## Results for crystals of four elements: band gaps

The table below lists the band gaps of 11 crystals of four elements, calculated with WC in ABINIT. All calculations were performed on structures that had been relaxed beforehand with LDA. The column for mean atomic mass is computed from the formula of each crystal and is independent of the method used.

```
crystal            mean atomic mass (u)  band gap (eV)
AgAu3PtIr (P4mm)                  181.0           0.00
Hf4CdSnC2 (P-6m2)                 121.1           0.00
Ti4CdSnC2 (P-6m2)                  55.8           0.00
Zr4CdSnC2 (P-6m2)                  77.5           0.00
LiAlPI (R3m)                       47.9           0.00
YAlGa2As4 (Pm)                     69.4           0.46
YAlGa2P4 (Pm)                      47.4           0.86
ScAlGa2S6 (R3)                     40.4           0.94
LuAlGa2S6 (R3)                     53.4           1.06
YAlGa2N4 (Pm)                      38.9           1.70
Mg2SiSnN4 (I-4)                    31.4           2.26
```

Crystals with a larger band gap tend to have a lower mean atomic mass, although the relation is not strict. One departure from the trend concerns YAlGa2As4 and LiAlPI. With a band gap of 0.46 eV, YAlGa2As4 lies above LiAlPI at 0.00 eV, but its mean atomic mass, 69.4 u, is higher than that of LiAlPI, 47.9 u. Another exception is found for LuAlGa2S6 and YAlGa2P4. Although LuAlGa2S6 has the larger band gap, at 1.06 eV against 0.86 eV, its mean atomic mass of 53.4 u is higher than the 47.4 u obtained for YAlGa2P4. Dividing the table into the 3 crystals that contain cadmium and the remainder gives mean band gaps of 0.00 eV and 0.91 eV, respectively. Descending one group of the periodic table gives the series YAlGa2N4 1.70 eV, YAlGa2P4 0.86 eV, YAlGa2As4 0.46 eV. The band gap decreases steadily along it.

Band gaps calculated with WC are usually smaller than measured ones.